### Mean nearest-neighbour distance, bulk modulus and Debye temperature for a set of crystals of space group Amm2

Using UPET at the PET-MAD-S 1.6 level, we obtained the mean nearest-neighbour distance, bulk modulus and Debye temperature of 10 crystals of space group Amm2, as listed below. From the formula alone, the mean atomic mass is fixed, so it is not a computed result.

| crystal | mean nearest-neighbour distance (Å) | bulk modulus (GPa) | elastic Debye temperature (K) | mean atomic mass (u) |
|---|---|---|---|---|
| La3Ga2InPt3 | 2.8424 | 80 | 201.9 | 139.6 |
| PdPtGe | 2.5198 | 165 | 199.5 | 124.7 |
| CdHg3SeS3 | 2.5712 | 52 | 154.4 | 111.2 |
| SiGe4SnPb2 | 2.5632 | 52 | 215.3 | 106.5 |
| SrLaAuSi3 | 2.6747 | 70 | 291.8 | 84.6 |
| Sc5ZrVTe2 | 2.8634 | 64 | 310.6 | 69.1 |
| Al4SbAs3 | 2.4909 | 62 | 347.2 | 56.8 |
| K8SbP5 | 2.9262 | 20 | 242.3 | 42.1 |
| TiVSi4 | 2.4563 | 141 | 658.5 | 35.2 |
| Li3AgPd2H4 | 1.8353 | 54 | 323.6 | 34.6 |

Of all entries, TiVSi4 has the highest Debye temperature (658.5 K) and CdHg3SeS3 the lowest (154.4 K). Crystals with a higher Debye temperature tend to have a lower mean atomic mass. For La3Ga2InPt3 and CdHg3SeS3, the trend does not hold: the Debye temperature is 201.9 K for La3Ga2InPt3 and 154.4 K for CdHg3SeS3, whereas the mean atomic mass is 139.6 u and 111.2 u, respectively, so the mean atomic mass of La3Ga2InPt3 is higher. Of the crystals in the table, 3 contain silicon. Their mean Debye temperature is 388.5 K, whereas that of the others is 254.2 K.